# Crystals that contain scandium: density of states near the Fermi level and mean nearest-neighbour distance

The following table gives calculated density of states near the Fermi level and mean nearest-neighbour distance for 12 crystals that contain scandium. The calculations used LDA and were carried out with CP2K 2026.2.

```
crystal             DOS within 0.2 eV of the Fermi level (states/eV per atom)  mean nearest-neighbour distance (Å)
YScBN3 (I4mm)                                                           0.051                               1.6568
ScSb (rock salt)                                                        0.179                               2.8739
Sc2Ge2Te5 (R3m)                                                         0.202                               2.7999
Sc3AlC (Pm-3m)                                                          0.255                               2.3958
ScB2 (P6/mmm)                                                           0.304                               2.0212
Sc2BC2 (I4/mmm)                                                         0.360                               1.7597
Sc3CoC4 (Immm)                                                          0.384                               1.8438
ScIn2SbP2 (P-6m2)                                                       0.396                               2.6466
ScCu3 (I4/mmm)                                                          0.455                               2.6287
ScCo2Si2 (I4/mmm)                                                       0.501                               2.3302
Sc2GeTe2Se2 (R3m)                                                       0.793                               2.6498
Sc2GeTe2Se2 (R-3m)                                                      0.840                               2.6393
```

These data do not suggest a clear dependence of the density of states near the Fermi level on the mean nearest-neighbour distance. ScIn2SbP2 and Sc2GeTe2Se2 (R3m) have nearly the same mean nearest-neighbour distance (2.6466 Å and 2.6498 Å) but clearly different values of the density of states near the Fermi level (0.396 states/eV per atom and 0.793 states/eV per atom).